Here we summarize r2SCAN calculations in GPAW 26.7.0 of the band gap, electron affinity and ionisation energy for 16 films that contain lithium. All calculations start from structures relaxed with PBE.

```
crystal           crystal structure                    film  band gap (eV)  electron affinity (eV)  ionisation energy (eV)
Li2O(311)              antifluorite                  12.6 Å           3.10                    1.31                     4.4
Li2ICl(11-20)                  R-3m                  10.0 Å           4.24                    1.81                     6.1
LiAlO2(11-20)                  R-3m                   8.5 Å           4.20                    1.95                     6.1
Li2ZrO3(010)                   C2/c                  13.6 Å           3.37                    2.24                     5.6
LiAgSi4N6(110)                    –  9 Å, Ag at the surface           2.27                    2.48                     4.8
LiCuCl2(11-20)                 P3m1                   7.8 Å           2.76                    2.68                     5.4
Li3P(11-20)                P6_3/mmc                   6.3 Å           1.32                    2.90                     4.2
Li2ZnCdP2(11-20)                R3m                   8.4 Å           1.45                    2.94                     4.4
LiBeAs(100)                       –  9 Å, Li at the surface           1.43                    2.99                     4.4
LiBC(11-20)                P6_3/mmc                   8.2 Å           1.47                    3.24                     4.7
Li4CdP2(11-20)                 R-3m                  10.9 Å           1.06                    3.35                     4.4
Li2Zn2AsP(11-20)                R3m                   6.2 Å           1.02                    3.38                     4.4
LiCdAs(110)            half-Heusler                   8.9 Å           0.86                    3.57                     4.4
LiGaS2(11-20)                   R3m                   9.0 Å           2.24                    3.99                     6.2
LiGaAsI(11-20)                  R3m                   6.2 Å           1.11                    4.10                     5.2
LiBC5(010)                     Amm2                  11.5 Å           0.33                    5.00                     5.3
```

Of all the crystals listed, LiBC5(010) has the largest electron affinity (5.00 eV) and Li2O(311) the smallest (1.31 eV). As a rule, the band gap is smaller where the electron affinity is larger, with some exceptions. Compare LiGaS2(11-20) and Li3P(11-20). The electron affinity is larger for LiGaS2(11-20) (3.99 eV against 2.90 eV), but the band gap of LiGaS2(11-20) is larger (2.24 eV against 1.32 eV), contrary to the trend. If we split the table, the 3 crystals that contain oxygen come to a mean electron affinity of 1.83 eV, compared with 3.26 eV for the remaining ones.